### Point defects in crystals that contain tungsten: maximum gap near the Fermi level and defect formation energy

Below are the maximum gap near the Fermi level and defect formation energy of 19 point defects in crystals that contain tungsten. They were calculated with r2SCAN+D3(BJ). The program was GPAW 26.7.0.

| crystal | crystal structure | defect | max. gap near the Fermi level (eV) | defect formation energy (eV) |
|---|---|---|---|---|
| WSeS | Pm | Se vacancy (site 4 of 4), cell of 23 atoms | 0.6 | 2.9 |
| WMoSeS3 | P3m1 | S-on-Se antisite, cell of 24 atoms | 1.0 | -0.5 |
| WMoSe2S2 | Cm | S-on-Se antisite (site 4 of 4), cell of 24 atoms | 0.8 | -0.5 |
| W2Se3S | Pmn2_1 | S-on-W antisite (next to 6 Se), cell of 24 atoms | 0.4 | 5.0 |
| WS2 | P6_3/mmc | S-on-W antisite, cell of 24 atoms | 0.4 | 7.7 |
| W2MoTeS5 | Cm | S interstitial, cell of 28 atoms | 1.1 | 2.5 |
| W3MoSe5S3 | P3m1 | S vacancy (site 2 of 3), cell of 35 atoms | 0.2 | 3.9 |
| W2Mo2Se7S | P3m1 | Se vacancy (site 4 of 7), cell of 35 atoms | 0.7 | 3.2 |
| WMoSe4 | P-6m2 | Se vacancy (next to 3 W), cell of 23 atoms | 0.7 | 3.4 |
| WMoTeSe3 | P3m1 | Se vacancy (site 6 of 6), cell of 35 atoms | 0.3 | 3.4 |
| WMo3Se2S6 | Pmm2 | S-on-Mo antisite (next to 2 S and 4 Se), cell of 24 atoms | 0.4 | 5.9 |
| W2TeSeS2 | P3m1 | Se-on-Te antisite, cell of 24 atoms | 0.7 | -1.1 |
| W3MoS8 | Pmm2 | S-on-W antisite (site 1 of 3), cell of 24 atoms | 0.5 | 6.2 |
| WMo3S8 | Pmm2 | W-on-Mo antisite (site 2 of 3), cell of 24 atoms | 1.0 | 0.2 |
| W4Se3S5 | Cm | Se vacancy (site 2 of 3), cell of 23 atoms | 0.6 | 3.2 |
| WMoS4 | P-6m2 | S-on-Mo antisite, cell of 24 atoms | 0.4 | 6.3 |
| WMoSe3S | P3m1 | Se vacancy (site 2 of 3), cell of 23 atoms | 0.7 | 3.2 |
| W2TeSe2S | P3m1 | Se-on-W antisite (next to 3 S and 3 Se), cell of 24 atoms | 0.4 | 5.1 |
| W2SeS3 | P-3m1 | Se vacancy, cell of 35 atoms | 0.4 | 2.8 |

The S-on-W antisite in WS2 has the highest defect formation energy in the table, at 7.7 eV. The Se-on-Te antisite in W2TeSeS2 has the lowest, at -1.1 eV. Where the defect formation energy is higher, the maximum gap near the Fermi level is usually smaller. The Se vacancy in WMoSe4 and the Se vacancy in W2SeS3 go against this tendency. The defect formation energy of the Se vacancy in WMoSe4 is higher, at 3.4 eV against 2.8 eV. Yet its maximum gap near the Fermi level is larger, at 0.7 eV against 0.4 eV.

All defects here carry no charge. The energies refer to exchanging atoms with the pure elements.